Films that contain indium, minimum direct gap and ionisation energy from calculation

We report calculated minimum direct gap and ionisation energy for 14 films that contain indium. Calculations used PBEsol in CP2K 2026.2. Geometries were taken from a preceding PBE relaxation.

```
crystal,crystal structure,film,minimum direct gap (eV),ionisation energy (eV)
AlInO3(010),Cc,12.3 Å,2.004,6.54
InBiO3(100),Pnma,12.2 Å,1.769,5.90
In2AsP(110),I-42d,4.3 Å,1.727,5.25
LiInTe2(110),I-42d,6.9 Å,1.603,5.43
AlIn4Sb3N2(11-20),R3m,4.1 Å,1.041,4.98
InBP2(11-20),P3m1,7.3 Å,0.975,4.98
InP(110),zinc blende,12.6 Å,0.962,5.32
InAlN2(110),I-42d,8.4 Å,0.885,5.30
AlIn4P5(11-20),R3m,6.2 Å,0.753,5.51
Al5In2N7(0001),–,"15 Å, In at the surface",0.555,2.63
In3SbAsN(11-20),P3m1,6.3 Å,0.509,4.83
Sc4AlInN6(010),Cmmm,20.2 Å,0.363,3.89
Ga2InBiAs2(11-20),P3m1,6.4 Å,0.264,4.64
SrIn2As2(11-20),P6_3/mmc,8.6 Å,0.185,3.65
```

In most cases the minimum direct gap is larger where the ionisation energy is higher. Compared with In2AsP(110), AlIn4P5(11-20) has a higher ionisation energy (5.51 eV against 5.25 eV), while its minimum direct gap is smaller (0.753 eV against 1.727 eV). Despite similar ionisation energy (5.43 eV for LiInTe2(110), 5.51 eV for AlIn4P5(11-20)), the minimum direct gap differs markedly: 1.603 eV against 0.753 eV.